Films that contain nitrogen compared by band gap and ionisation energy

Calculated with PBEsol in GPAW, the band gap and ionisation energy of 7 films that contain nitrogen are collected in the table below. All geometries come from an earlier relaxation with PBE.

| crystal | crystal structure | film | band gap (eV) | ionisation energy (eV) |
|---|---|---|---|---|
| Ga2InN3(010) | Imm2 | 20.0 Å | 0.731 | 5.9 |
| GaAlN2(010) | Pmc2_1 | 11.0 Å | 2.123 | 5.8 |
| Sc2GaN3(10-10) | P-3m1 | 5.5 Å | 2.009 | 5.4 |
| AlGaPN(11-20) | R3m | 5.3 Å | 0.620 | 5.3 |
| LiSi2N3(110) | Cmc2_1 | 4.6 Å | 3.246 | 5.2 |
| YScInN3(110) | I4mm | 9.5 Å | 0.706 | 3.8 |
| La2YSc3In3N9(010) | – | 7 Å, La at the surface | 1.138 | 3.4 |

Of all entries, LiSi2N3(110) has the largest band gap at 3.246 eV, while AlGaPN(11-20) has the smallest at 0.620 eV. Across these crystals, band gap shows no clear dependence on ionisation energy.

Of the crystals in the table, 3 contain indium. Their mean band gap is 0.858 eV, compared with 2.000 eV for the remainder. With an ionisation energy of 5.3 eV for AlGaPN(11-20) and 5.2 eV for LiSi2N3(110), the two are close in ionisation energy. Their band gaps, 0.620 eV and 3.246 eV, are not.